Properties of point defects in crystals that contain zinc: defect formation energy and gap between filled and empty levels

In the following table, 12 point defects in crystals that contain zinc are compared by their defect formation energy and gap between filled and empty levels, as calculated with PBE in the unnamed plane-wave code.

| crystal | crystal structure | defect | defect formation energy (eV) | gap between filled and empty levels (eV) |
|---|---|---|---|---|
| InGaZnO4 | R3m | In interstitial, +0.8% biaxial strain in the (0001) plane, cell of 29 atoms | 4.98 | 0.00 |
| ZnCdGeSnO6 | R3 | Ge vacancy, cell of 39 atoms | 9.30 | 0.00 |
| K4ZnAs2 | R-3m | K vacancy (9-fold site), cell of 27 atoms | 1.57 | 0.00 |
| CaZnPI | R3m | P vacancy, cell of 27 atoms | 3.57 | 0.00 |
| MgZnCdTe3 | P3m1 | Cd-on-Te antisite (next to 3 Mg and 1 Zn), cell of 24 atoms | 3.74 | 0.02 |
| MgZnCd2S2O2 | Amm2 | Zn interstitial, cell of 33 atoms | 1.92 | 0.11 |
| ZnHg2TeS2 | Imm2 | Zn interstitial, cell of 31 atoms | 1.02 | 0.16 |
| MgZn2Te3 | Pmm2 | Zn interstitial, cell of 25 atoms | 1.63 | 0.40 |
| ZnHgS2 | Cm | Hg-on-Zn antisite (site 1 of 3), cell of 36 atoms | 1.37 | 0.41 |
| Zn3Be2Te3Se2 | R3m | Te-on-Se antisite (next to 4 Be), cell of 30 atoms | 0.43 | 0.92 |
| Mg2ZnCdO4 | Cm | Cd-on-Zn antisite (site 2 of 2), cell of 32 atoms | 0.76 | 1.17 |
| Zn2SeS | P-4m2 | S-on-Se antisite, cell of 32 atoms | −0.23 | 1.50 |

- At 9.30 eV, the Ge vacancy in ZnCdGeSnO6 has the highest defect formation energy in the table, and the S-on-Se antisite in Zn2SeS, at −0.23 eV, has the lowest.
- In most cases, a crystal with a higher defect formation energy than another has the smaller gap between filled and empty levels of the two.
- Compared with the K vacancy in K4ZnAs2, the Cd-on-Te antisite in MgZnCdTe3 has a higher defect formation energy (3.74 eV versus 1.57 eV) but a larger gap between filled and empty levels (0.02 eV versus 0.00 eV), contrary to the general pattern.
- For the 4 crystals that contain oxygen, the mean defect formation energy comes to 4.24 eV, whereas the other crystals average 1.64 eV.

For the neutral defects listed, energies refer to exchange of atoms with the pure elements.